## Table of volume per atom, maximum zone-centre phonon frequency without LO shift and band gap for crystals that contain yttrium

I used CP2K 2026.2 with PBEsol to calculate the volume per atom, maximum zone-centre phonon frequency without LO shift and band gap of 11 crystals that contain yttrium, and the table lists the results.

| crystal | volume per atom (Å³) | max. phonon at Γ, no LO shift (cm⁻¹) | band gap (eV) |
|---|---|---|---|
| YGaO3 (R-3c) | 11.059 | 702.8 | 3.818 |
| YAlGa2N4 (P-42m) | 12.803 | 683.2 | 1.367 |
| YScN2 (P4/mmm) | 12.923 | 532.6 | 0.000 |
| YAlN2 (P3m1) | 14.293 | 687.8 | 1.747 |
| Y2O3 (R-3c) | 14.333 | 580.9 | 4.377 |
| YTaO4 (I-4m2) | 14.499 | 712.4 | 2.533 |
| YGa3 (Cu3Au type) | 18.769 | 193.0 | 0.000 |
| YAg2 (P6/mmm) | 21.193 | 171.4 | 0.000 |
| YZn (CsCl type) | 21.902 | 144.0 | 0.000 |
| YPb2PS6 (Fm-3m) | 22.220 | 410.6 | 0.000 |
| YSn3 (Cu3Au type) | 26.252 | 145.1 | 0.000 |

A larger volume per atom usually goes with a lower maximum zone-centre phonon frequency without LO shift in this table. Compared with YAlGa2N4, YTaO4 has a larger volume per atom, 14.499 Å³ against 12.803 Å³. Its maximum zone-centre phonon frequency without LO shift, however, is higher: 712.4 cm⁻¹ for YTaO4 and 683.2 cm⁻¹ for YAlGa2N4.